The table below lists the work function and density of states near the Fermi level of 7 films with (100) faces, all of which were calculated with PBEsol in VASP 6.6.1.

```
crystal        crystal structure    film  work function (eV)  DOS within 0.2 eV of the Fermi level (states/eV per atom)
PdSe2(100)                  Pa-3   9.5 Å               4.815                                                      0.409
CuAuBi(100)               P4/nmm  10.5 Å               4.548                                                      0.367
TiVSi3Ge(100)                 C2   4.1 Å               4.416                                                      0.529
ThAu2Si2(100)             I4/mmm   4.3 Å               4.321                                                      0.527
TiMoN(100)                 I-4m2   6.3 Å               3.932                                                      0.850
CsCoCuS2(100)              I-4m2   7.7 Å               3.697                                                      0.657
Ti2N(100)               I4_1/amd   8.2 Å               3.315                                                      0.639
```

Crystals with a higher density of states near the Fermi level tend to have a smaller work function, although the trend is not strict. Not all crystals follow the trend, as TiMoN(100) and Ti2N(100) show. The density of states near the Fermi level is higher for TiMoN(100) (0.850 states/eV per atom versus 0.639 states/eV per atom), but the work function of TiMoN(100), 3.932 eV, is larger than that of Ti2N(100), 3.315 eV.

For the 3 crystals that contain titanium, the mean work function is 3.888 eV, and for all other crystals in the table it is 4.345 eV. The calculated work function reaches its largest value for PdSe2(100), namely 4.815 eV, and its smallest for Ti2N(100), namely 3.315 eV.